### Formation energy, density and net spin moment per atom across a set of crystals of four elements

For 7 crystals of four elements we list here the formation energy, density and net spin moment per atom, which were obtained from calculations with PBEsol, carried out in the unnamed plane-wave code.

| crystal | formation energy (eV/atom) | density (g/cm³) | net moment per atom (μB) |
|---|---|---|---|
| InNi2AsO6 (R3) | −1.13 | 6.6 | 0.000 |
| Ba2NaRuO6 (Fm-3m) | −1.92 | 6.0 | 0.030 |
| Li4In2CoCu (R3m) | −0.11 | 5.4 | 0.035 |
| Ti3Cr3Al2C4 (P-3m1) | −0.50 | 5.0 | 0.040 |
| HfTi2VO8 (P2) | −3.01 | 6.0 | 0.083 |
| Sr2Mn2ZnSn3 (I4mm) | −0.04 | 5.7 | 0.748 |
| FeNi4Pd2Pt (Pmm2) | −0.03 | 11.8 | 0.794 |

In this table the net spin moment per atom does not follow the density in any evident manner. Of the crystals listed, FeNi4Pd2Pt has the highest density, 11.8 g/cm³, and Ti3Cr3Al2C4 the lowest, at 5.0 g/cm³.